The densities of states near the Fermi level of crystals of four elements

We calculated the densities of states near the Fermi level for 8 crystals of four elements with LDA in GPAW 26.7.0, and the results are listed below. The crystal structures themselves come from an earlier relaxation with PBEsol, a separate method. The mean atomic mass in the table is not a result of the calculations. It follows directly from the chemical formula.

```
crystal	structure	DOS within 0.2 eV of the Fermi level (states/eV per atom)	mean atomic mass (u)
Bi2Sb2P3Br3	Cm	0.29	99
CdNiTeSe	R3m	0.99	94
Ti2Ta2Co5Ni	P4mm	1.36	81
ZrTaAlC	P-3m1	0.34	78
AlInSbP	P3m1	0.08	74
Ba2TiNbS6	P-3m1	0.11	61
LaScTi2O6	Cm	0.37	38
CrCo2NiB4	Pm	0.55	34
```

For this set of crystals, there is no clear link between the mean atomic mass and the density of states near the Fermi level. If you take only the 3 crystals that contain nickel, their density of states near the Fermi level averages 0.97 states/eV per atom, compared with 0.24 states/eV per atom for the rest.